Table of outward shift of the neighbours, density of states near the Fermi level, defect formation energy and maximum shift of a host atom for point defects in crystals that contain nitrogen

Below are the outward shift of the neighbours, density of states near the Fermi level, defect formation energy and maximum shift of a host atom of 8 point defects in crystals that contain nitrogen. The values come from r2SCAN calculations done in the unnamed plane-wave code, not from measurement.

```
crystal   crystal structure                                             defect  mean outward shift of neighbours (Å)  DOS within 0.4 eV of the Fermi level (states/eV per atom)  defect formation energy (eV)  max. shift of a host atom (Å)
In2CN                  R-3m                        N vacancy, cell of 27 atoms                                 0.146                                                      0.320                        -0.242                           0.15
Ti2CN                  R-3m                        C vacancy, cell of 27 atoms                                 0.110                                                      0.319                         1.215                           0.11
Hf2TiCN2             I4/mmm                        N vacancy, cell of 29 atoms                                 0.051                                                      0.272                         3.878                           0.07
TaNb3N4                Imm2         Nb vacancy (site 1 of 2), cell of 31 atoms                                 0.044                                                      0.254                         2.412                           0.07
Ta5NbN6                  Pm  Nb-on-Ta antisite (site 4 of 5), cell of 24 atoms                                 0.014                                                      0.104                         0.038                           0.02
MoN                  P6_3mc         Mo vacancy (site 1 of 2), cell of 31 atoms                                 0.005                                                      0.372                        -0.047                           0.17
Zr4CN3                 C2/m    C-on-N antisite (site 2 of 2), cell of 32 atoms                                -0.001                                                      0.267                         2.240                           0.03
HfMoN2                P-6m2                       Hf vacancy, cell of 31 atoms                                -0.008                                                      0.501                         3.242                           0.15
```

Of all entries, the Hf vacancy in HfMoN2 has the highest density of states near the Fermi level (0.501 states/eV per atom), while the Nb-on-Ta antisite in Ta5NbN6 has the lowest (0.104 states/eV per atom). The maximum shift of a host atom and the density of states near the Fermi level broadly follow each other in this table: where one is larger, the other is mostly higher. An example that does not fit is the Nb vacancy in TaNb3N4, whose maximum shift of a host atom (0.07 Å) is larger than that of the C-on-N antisite in Zr4CN3 (0.03 Å), although its density of states near the Fermi level (0.254 states/eV per atom) is lower than that of the C-on-N antisite in Zr4CN3 (0.267 states/eV per atom). The defects are neutral, and their energies are for atoms exchanged with the pure elements.